Band gap, birefringence and refractive index were calculated for 7 crystals of three elements with PBE+D4 in VASP 6.6.1 and are collected below. Relaxation was done separately, with PBE.

```json
[
  {"crystal": "Be4Se3S", "structure": "P-43m", "band gap (eV)": 2.6, "birefringence, extraordinary less ordinary index": 0.00, "long-wavelength refractive index": 2.416},
  {"crystal": "BaClF", "structure": "P4/nmm", "band gap (eV)": 5.4, "birefringence, extraordinary less ordinary index": -0.01, "long-wavelength refractive index": 1.708},
  {"crystal": "AsH4F", "structure": "P6_3mc", "band gap (eV)": 4.9, "birefringence, extraordinary less ordinary index": 0.08, "long-wavelength refractive index": 1.272},
  {"crystal": "Be4SeS3", "structure": "P-43m", "band gap (eV)": 2.7, "birefringence, extraordinary less ordinary index": 0.00, "long-wavelength refractive index": 2.337},
  {"crystal": "Be2SeS", "structure": "P-4m2", "band gap (eV)": 2.5, "birefringence, extraordinary less ordinary index": 0.00, "long-wavelength refractive index": 2.377},
  {"crystal": "H4NF", "structure": "P6_3mc", "band gap (eV)": 5.9, "birefringence, extraordinary less ordinary index": 0.00, "long-wavelength refractive index": 1.335},
  {"crystal": "SrClF", "structure": "P4/nmm", "band gap (eV)": 5.9, "birefringence, extraordinary less ordinary index": -0.02, "long-wavelength refractive index": 1.693}
]
```

- In most rows a higher refractive index goes with a smaller band gap.
- SrClF and AsH4F go against the trend. Refractive index: 1.693 and 1.272. Band gap: 5.9 eV and 4.9 eV, so the band gap of SrClF is larger.
- The highest refractive index belongs to Be4Se3S (2.416) and the lowest to AsH4F (1.272).